We calculate the lattice parameter c, volume per atom and density of states near the Fermi level of 8 crystals of the NiAs type that contain sulfur with PBE in CP2K 2026.2, and the following table reports the results.

| crystal | c (Å) | volume per atom (Å³) | DOS within 0.2 eV of the Fermi level (states/eV per atom) |
|---|---|---|---|
| FeS | 5.110 | 12.359 | 1.05 |
| VS | 6.098 | 13.283 | 0.78 |
| NiS | 5.207 | 13.413 | 0.67 |
| TiS | 6.448 | 14.851 | 0.63 |
| PtS | 5.579 | 16.850 | 0.58 |
| ZrS | 7.068 | 17.607 | 0.42 |
| LuS | 6.845 | 19.890 | 0.60 |
| InS | 7.090 | 23.265 | 0.34 |

The volume per atom spans a range from 12.359 Å³ for FeS to 23.265 Å³ for InS. The table shows a general tendency for the volume per atom to drop as the density of states near the Fermi level grows. LuS and PtS depart from the trend. With a density of states near the Fermi level of 0.60 states/eV per atom, LuS exceeds PtS (0.58 states/eV per atom), yet the volume per atom of LuS, 19.890 Å³, is larger than that of PtS, 16.850 Å³.